Calculated effective electron mass, band gap and mean nearest-neighbour distance (method rSCAN, code GPAW) are tabulated for 10 crystals that contain scandium.

| crystal | structure | electron mass (mₑ) | band gap (eV) | mean nearest-neighbour distance (Å) |
|---|---|---|---|---|
| YScSi2O7 | C2 | 1.927 | 5.3 | 1.73 |
| ScAl2GaO6 | Cm | 0.421 | 4.5 | 1.82 |
| ScAlCu2O4 | P-3m1 | 0.634 | 2.2 | 1.89 |
| ScGaCu2O4 | P-3m1 | 0.485 | 1.3 | 1.90 |
| ScAl2GaN4 | P3m1 | 0.944 | 3.4 | 1.92 |
| ScAlN2 | P-6m2 | 0.580 | 2.2 | 2.03 |
| ScN | P6_3/mmc | 0.400 | 0.8 | 2.14 |
| ScAgF4 | R-3m | 0.641 | 2.9 | 2.14 |
| ScInN2 | P4/mmm | 0.140 | 1.0 | 2.28 |
| ScNiSb | half-Heusler | 0.810 | 0.4 | 2.63 |

Band gap and mean nearest-neighbour distance mostly move in opposite directions in this set. ScAgF4 has a larger band gap than ScGaCu2O4, 2.9 eV against 1.3 eV, but a larger mean nearest-neighbour distance, 2.14 Å against 1.90 Å. This runs against the trend.

Some of the crystals exist only on paper. The calculations do not settle which can be made.